### Table of density and volume per atom for crystals that contain oxygen

Calculations with PBEsol+SOC in VASP give the density and volume per atom of the 6 crystals that contain oxygen listed below. Mean atomic masses are given by the formula of each crystal and are not results of the calculations.

```
crystal	structure	density (g/cm³)	volume per atom (Å³)	mean atomic mass (u)
MnO	rock salt	5.37	10.971	35.47
CoO	zinc blende	6.05	10.282	37.47
SrO	rock salt	5.09	16.901	51.81
BaZrO3	cubic perovskite	6.24	14.726	55.31
PbZrO3	Amm2	7.95	14.464	69.28
PbO	Pbcm	9.63	19.247	111.60
```

Of all entries, PbO shows the highest density and SrO the lowest density. In general, the density is higher where the mean atomic mass is higher, though not in every case. Compare SrO with MnO: a higher mean atomic mass for SrO (51.81 u against 35.47 u) comes with a lower density (5.09 g/cm³ against 5.37 g/cm³). For SrO the mean atomic mass is larger than for MnO, but the volume per atom is larger still, 16.901 Å³ against 10.971 Å³. Density being mean atomic mass over volume per atom, SrO ends up the less dense crystal.